Here we collect the band gap, volume per atom and lattice parameter c of 12 crystals of space group P2_1/c. The values come from calculations with vdW-DF-cx, run in SIESTA 5.4.2.

```
crystal,band gap (eV),volume per atom (Å³),c (Å)
SiGeO4,2.429,8.835,5.1517
TiSiO4,1.472,9.167,5.1826
TiO2,2.142,9.612,5.0017
HfSiO4,3.067,10.073,5.3031
SnSiO4,1.559,10.094,5.3145
GeSnO4,0.487,10.258,4.9902
ZrGeO4,2.696,10.411,5.0713
ZrO2,3.588,11.676,5.2662
ZnGeN2,1.550,12.219,5.5362
ZrHfO4,3.591,12.661,5.8248
CoAgSb4,0.000,22.841,6.3957
CoAgBi4,0.000,25.631,6.5820
```

Crystals with a larger volume per atom mostly have a larger lattice parameter c as well. An exception is GeSnO4. Its volume per atom of 10.258 Å³ is larger than the 9.167 Å³ of TiSiO4. Its lattice parameter c of 4.9902 Å is smaller than the 5.1826 Å of TiSiO4. ZrGeO4 and HfSiO4 also break the trend. ZrGeO4 has the larger volume per atom, 10.411 Å³ compared with 10.073 Å³. But its lattice parameter c, 5.0713 Å, is smaller than the 5.3031 Å of HfSiO4. The mean volume per atom is 10.310 Å³ for the 9 crystals that contain oxygen. It is 20.230 Å³ for the remaining ones. CoAgBi4 has the largest volume per atom in the table, 25.631 Å³. SiGeO4 has the smallest, 8.835 Å³.